The values in the table are not measured but calculated: lattice parameter a and density for 12 crystals with the zinc-blende structure, obtained with revPBE in VASP.

| crystal | a (Å) | density (g/cm³) |
|---|---|---|
| SiC | 4.393 | 3.14 |
| AlN | 4.419 | 3.15 |
| ZnS | 5.498 | 3.90 |
| CdS | 5.994 | 4.46 |
| MnS | 5.013 | 4.59 |
| ZnSe | 5.793 | 4.93 |
| CdSe | 6.269 | 5.16 |
| GaSb | 6.266 | 5.17 |
| InAs | 6.237 | 5.19 |
| GaN | 4.573 | 5.81 |
| HgS | 6.062 | 6.94 |
| HgSe | 6.336 | 7.30 |

The largest lattice parameter a in the table is that of HgSe, at 6.336 Å. At the other end stands SiC, with 4.393 Å. If we order the crystals by density, the lattice parameter a mostly increases along the list as well.

Check GaN and CdS for yourself. GaN has the higher density (5.81 g/cm³, against 4.46 g/cm³ for CdS), yet its lattice parameter a (4.573 Å) is smaller than that of CdS (5.994 Å). In the series ZnS 5.498 Å, CdS 5.994 Å, HgS 6.062 Å, only one element changes, and the lattice parameter a increases every time it is replaced by the next heavier one. The 3 crystals that contain selenium have a mean lattice parameter a of 6.133 Å. The others have a mean of 5.384 Å.